**Crystals of space group P4/mbm: formation energy and mean nearest-neighbour distance**

We consider here 8 crystals of space group P4/mbm, whose formation energy and mean nearest-neighbour distance were computed with PET-OMat-S in UPET and are listed in the table that follows.

```
crystal     formation energy (eV/atom)  mean nearest-neighbour distance (Å)
Zr3Si2                         -0.8883                                2.650
NaScI2N2                       -0.8679                                2.307
Ta3B2                          -0.6661                                2.246
CeB2C2                         -0.4945                                1.777
Mg2NiIr5B2                     -0.3852                                2.296
Mo3P2                          -0.2836                                2.495
Ta3Ga2                         -0.2631                                2.579
Li2Sc2Sn                       -0.1950                                2.643
```

No evident connection between the mean nearest-neighbour distance and the formation energy emerges from these values.